**Computed minimum direct gap, formation energy, effective hole mass and effective electron mass of crystals that contain tellurium**

For 18 crystals that contain tellurium, the minimum direct gap, formation energy, effective hole mass and effective electron mass were calculated with PBEsol using VASP 6.6.1, and the results are collected in the table.

```json
[
  {"crystal": "Zn6Te2SeS3", "structure": "P3m1", "minimum direct gap (eV)": 0.322, "formation energy (eV/atom)": -0.5854, "hole mass (mₑ)": 0.28, "electron mass (mₑ)": 0.116},
  {"crystal": "Ca2AlAgTe4", "structure": "I-42m", "minimum direct gap (eV)": 1.725, "formation energy (eV/atom)": -0.7733, "hole mass (mₑ)": 2.29, "electron mass (mₑ)": 0.199},
  {"crystal": "Zn5Te3Se2", "structure": "I-4m2", "minimum direct gap (eV)": 0.963, "formation energy (eV/atom)": -0.4854, "hole mass (mₑ)": 0.19, "electron mass (mₑ)": 0.085},
  {"crystal": "NbAg3Te3Se", "structure": "R3m", "minimum direct gap (eV)": 1.491, "formation energy (eV/atom)": -0.2488, "hole mass (mₑ)": 0.40, "electron mass (mₑ)": 1.019},
  {"crystal": "Cd7HgTe8", "structure": "Cm", "minimum direct gap (eV)": 0.463, "formation energy (eV/atom)": -0.3430, "hole mass (mₑ)": 0.13, "electron mass (mₑ)": 0.043},
  {"crystal": "AlInCdTe2S2", "structure": "C2", "minimum direct gap (eV)": 1.098, "formation energy (eV/atom)": -0.5515, "hole mass (mₑ)": 0.29, "electron mass (mₑ)": 0.176},
  {"crystal": "Cs2TeI3Cl3", "structure": "R3m", "minimum direct gap (eV)": 2.044, "formation energy (eV/atom)": -1.1861, "hole mass (mₑ)": 1.53, "electron mass (mₑ)": 0.465},
  {"crystal": "SiTe2O6", "structure": "P2_1/c", "minimum direct gap (eV)": 3.660, "formation energy (eV/atom)": -1.6763, "hole mass (mₑ)": 1.68, "electron mass (mₑ)": 0.969},
  {"crystal": "ZnCd2Te2Se", "structure": "I-4m2", "minimum direct gap (eV)": 0.567, "formation energy (eV/atom)": -0.4343, "hole mass (mₑ)": 0.14, "electron mass (mₑ)": 0.057},
  {"crystal": "Cd6TeSeS4", "structure": "R3", "minimum direct gap (eV)": 0.701, "formation energy (eV/atom)": -0.5494, "hole mass (mₑ)": 0.25, "electron mass (mₑ)": 0.090},
  {"crystal": "Pb5Te2SeS2", "structure": "I4mm", "minimum direct gap (eV)": 0.460, "formation energy (eV/atom)": -0.4224, "hole mass (mₑ)": 0.26, "electron mass (mₑ)": 0.656},
  {"crystal": "Na2TeH2O", "structure": "Pm", "minimum direct gap (eV)": 1.479, "formation energy (eV/atom)": -0.8522, "hole mass (mₑ)": 1.06, "electron mass (mₑ)": 0.439},
  {"crystal": "Hg3Pb2Te4Se", "structure": "Imm2", "minimum direct gap (eV)": 0.612, "formation energy (eV/atom)": -0.1435, "hole mass (mₑ)": 0.74, "electron mass (mₑ)": 0.148},
  {"crystal": "CaCu2SiTe4", "structure": "I-42m", "minimum direct gap (eV)": 1.224, "formation energy (eV/atom)": -0.3511, "hole mass (mₑ)": 0.48, "electron mass (mₑ)": 0.522},
  {"crystal": "LiInTe", "structure": "Pnma", "minimum direct gap (eV)": 0.937, "formation energy (eV/atom)": -0.5586, "hole mass (mₑ)": 0.31, "electron mass (mₑ)": 0.239},
  {"crystal": "KTlTe", "structure": "Pnma", "minimum direct gap (eV)": 0.898, "formation energy (eV/atom)": -0.6122, "hole mass (mₑ)": 2.17, "electron mass (mₑ)": 0.479},
  {"crystal": "Zn5SnTe6", "structure": "P3m1", "minimum direct gap (eV)": 0.925, "formation energy (eV/atom)": -0.3073, "hole mass (mₑ)": 0.33, "electron mass (mₑ)": 0.622},
  {"crystal": "Ga2Cu2TeS3", "structure": "C2", "minimum direct gap (eV)": 0.582, "formation energy (eV/atom)": -0.4857, "hole mass (mₑ)": 0.26, "electron mass (mₑ)": 0.101}
]
```

Crystals with a larger minimum direct gap mostly had a larger effective hole mass as well. NbAg3Te3Se did not follow this tendency. Its minimum direct gap was larger than that of KTlTe (1.491 eV against 0.898 eV), yet its effective hole mass was smaller, at 0.40 mₑ against 2.17 mₑ.

Ca2AlAgTe4 gave the largest effective hole mass of all the crystals listed (2.29 mₑ), and Cd7HgTe8 gave the smallest effective hole mass (0.13 mₑ). Averaged over the 4 crystals that contain cadmium, the effective hole mass was 0.20 mₑ. For the other crystals, the mean was 0.86 mₑ.